The table lists 11 point defects in crystals that contain selenium. For each one it gives the change in volume per atom and distance to the site's neighbours. All values were calculated with PBEsol in VASP.

```
crystal      crystal structure                                              defect  change in volume (%)  mean distance to neighbours (Å)
Cr2CuSe4                spinel                          Al-doped, cell of 28 atoms                   2.2                            2.399
TaNbSe8                   P422                                             12.5% S                  -2.2                            2.498
CdSe                  wurtzite                                            12.5% Nb                   0.4                            2.539
Cr2CdSe4                spinel                                              25% Ti                   1.7                            2.569
MgPbSeS                  P-6m2  12.5% Al, +1.6% biaxial strain in the (0001) plane                   0.4                            2.671
In2CdSe4                  Aem2                                              25% Sn                   1.7                            2.696
Sn4Se3S5                    Cm                                              25% Bi                   3.3                            2.776
Bi3SbTe4Se2                 Cm                                              25% As                  -5.1                            2.838
PbSe                    I4/mmm     6.25% Au, +1% biaxial strain in the (001) plane                  -1.3                            2.958
Pb4Se3S                 P4/mmm                          Cl-doped, cell of 32 atoms                   0.3                            3.125
Se                        Pbam                                             12.5% I                  28.1                            3.276
```

The change in volume per atom does not tell you much about the distance to the site's neighbours here. We see no clear trend.